Below you'll find 16 crystals that contain yttrium with their formation energy, mean nearest-neighbour distance and minimum direct gap. These are calculated values. The method was revPBE, run in SIESTA. Unlike the other columns, the mean atomic mass is fixed by the formula.

\begin{tabular}{lrrrr}
\hline
crystal & formation energy (eV/atom) & mean nearest-neighbour distance (Å) & minimum direct gap (eV) & mean atomic mass (u) \\
\hline
YIn2N3 (P-3m1) & -0.417 & 2.4067 & 0.667 & 60.1 \\
YGaN2 (R-3m) & -0.815 & 2.2965 & 1.553 & 46.7 \\
YGaN2 (P3m1) & -0.876 & 2.0661 & 0.967 & 46.7 \\
YScInN3 (I4mm) & -1.122 & 2.2938 & 0.735 & 48.5 \\
YScGaN3 (I4mm) & -1.167 & 2.1685 & 0.548 & 40.9 \\
YAlN2 (P3m1) & -1.277 & 2.0033 & 2.307 & 36.0 \\
Y3AlN4 (P-43m) & -1.363 & 2.1087 & 0.736 & 43.7 \\
YScAlN3 (I4mm) & -1.450 & 2.0798 & 0.631 & 33.8 \\
YScN2 (P3m1) & -1.771 & 2.1956 & 2.190 & 40.5 \\
Na2YAuF6 (Fm-3m) & -2.697 & 2.4138 & 1.396 & 44.6 \\
YNbO4 (P2/c) & -3.092 & 1.9884 & 3.582 & 41.0 \\
YTaO4 (I-4m2) & -3.136 & 2.0345 & 3.000 & 55.6 \\
LuYTa2O8 (P2) & -3.165 & 1.9914 & 4.410 & 62.8 \\
La2YAlO6 (Amm2) & -3.222 & 2.1483 & 3.032 & 49.0 \\
LaYAl2O6 (R32) & -3.266 & 2.0152 & 4.512 & 37.8 \\
La2YScO6 (Amm2) & -3.399 & 2.2238 & 3.586 & 50.8 \\
\hline
\end{tabular}

The largest minimum direct gap belongs to LaYAl2O6, with 4.512 eV. The smallest belongs to YScGaN3, with 0.548 eV. Formation energy and minimum direct gap mostly move in opposite directions. Where the formation energy is higher, the minimum direct gap is usually smaller. YGaN2 (R-3m) and YScAlN3 go against this. YGaN2 (R-3m) has the higher formation energy, -0.815 eV/atom against -1.450 eV/atom. Yet its minimum direct gap is larger, 1.553 eV against 0.631 eV. 6 crystals in the table contain oxygen. Their mean minimum direct gap is 3.687 eV, against 1.173 eV for the others. The series YScAlN3 0.631 eV, YScGaN3 0.548 eV, YScInN3 0.735 eV changes only one element, down the periodic table. The minimum direct gap is not monotonic here. These results do not tell us which of the crystals can be made. Some have never been made and exist only on paper.